Transverse speed of sound and elastic constant C12 across crystals that contain tin

For 7 crystals that contain tin, the table gives transverse speed of sound and elastic constant C12. Everything in it was computed with HSE06 in VASP 6.6.1. The mean atomic mass doesn't come out of the calculations at all. It is fixed by the formula.

| crystal | structure | mean atomic mass (u) | transverse speed of sound (km/s) | C12 (GPa) |
|---|---|---|---|---|
| SnO2 | I-42d | 50 | 1.5 | 1.9 |
| MgSnAs2 | I-42d | 73 | 2.4 | 42.0 |
| SiSn | P6_3mc | 73 | 3.1 | 38.6 |
| Ba2TiSnO6 | P4mm | 54 | 3.8 | 83.5 |
| SiGeSn2O8 | I-4m2 | 39 | 3.9 | 88.0 |
| SrSnO3 | cubic perovskite | 51 | 4.0 | 90.0 |
| ZrSiGeSnO8 | I-4m2 | 37 | 4.1 | 67.2 |

The elastic constant C12 ranges from 1.9 GPa for SnO2 up to 90.0 GPa for SrSnO3. Crystals with a higher elastic constant C12 mostly have a higher transverse speed of sound as well, though not in every case. SiGeSn2O8 and ZrSiGeSnO8 go against it. The elastic constant C12 of SiGeSn2O8 is higher than that of ZrSiGeSnO8 (88.0 GPa and 67.2 GPa), but the transverse speed of sound of SiGeSn2O8 is lower: 3.9 km/s compared with 4.1 km/s.

Keep in mind that calculations like these don't tell you whether all of these crystals can actually be made. Some of them exist only on paper.